### Table of band gaps for crystals that contain hafnium

The band gaps given here for 10 crystals that contain hafnium are calculated values (PBEsol, GPAW with local orbitals). The calculations used crystal structures that had been relaxed with r2SCAN. The mean atomic mass is not a calculated result but follows directly from the chemical formula.

| crystal | band gap (eV) | mean atomic mass (u) |
|---|---|---|
| Hf3Si2 (P4/mbm) | 0.00 | 118.33 |
| ZrHf5N6 (P-6m2) | 0.00 | 88.98 |
| Hf2Sn2SeS7 (Cm) | 0.16 | 74.82 |
| HfTaNb2C4 (Cmmm) | 0.00 | 74.16 |
| Zr2Hf2SeS7 (Cm) | 0.25 | 70.23 |
| HfSnO4 (P2_1/c) | 2.42 | 60.20 |
| HfTiS4 (Cmmm) | 0.00 | 59.10 |
| Hf3SiO8 (Immm) | 2.51 | 57.63 |
| Zr2HfTiO8 (Cm) | 2.74 | 44.73 |
| HfSi2GeO8 (Pmmm) | 1.41 | 36.27 |

Crystals with a larger band gap tend to have a lower mean atomic mass, although not without exception. Although the band gap of Hf2Sn2SeS7 (0.16 eV) is larger than that of HfTiS4 (0.00 eV), the mean atomic mass of Hf2Sn2SeS7 (74.82 u) is higher than that of HfTiS4 (59.10 u). The mean band gap is 2.27 eV over the 4 entries that contain oxygen and 0.07 eV over all other entries.